Comparing band gap and effective hole mass among crystals that contain selenium

The table summarizes PBEsol results from CP2K for the band gap and effective hole mass of 6 crystals that contain selenium. Before these calculations, all structures were relaxed with r2SCAN+D3(BJ).

```
crystal,structure,band gap (eV),hole mass (mₑ)
W4Se5O3,Cm,0.60,0.74
W4Se5S3,Cm,0.92,0.80
W4Te3Se5,Cm,0.84,1.04
Se2C,Pnma,1.95,1.10
AlPSe4,I222,1.19,1.28
PH2SeC8F3,P-1,1.35,2.33
```

Broadly, crystals with a larger effective hole mass also tend to have a larger band gap. Still, there are departures from the trend, such as W4Te3Se5 and W4Se5S3. Here W4Te3Se5 has the larger effective hole mass, at 1.04 mₑ against 0.80 mₑ, while its band gap is smaller, at 0.84 eV against 0.92 eV. The mean band gap is 0.79 eV among the 3 crystals that contain tungsten and 1.50 eV among the rest. Of all entries, Se2C shows the largest band gap, 1.95 eV, and W4Se5O3 the smallest, 0.60 eV.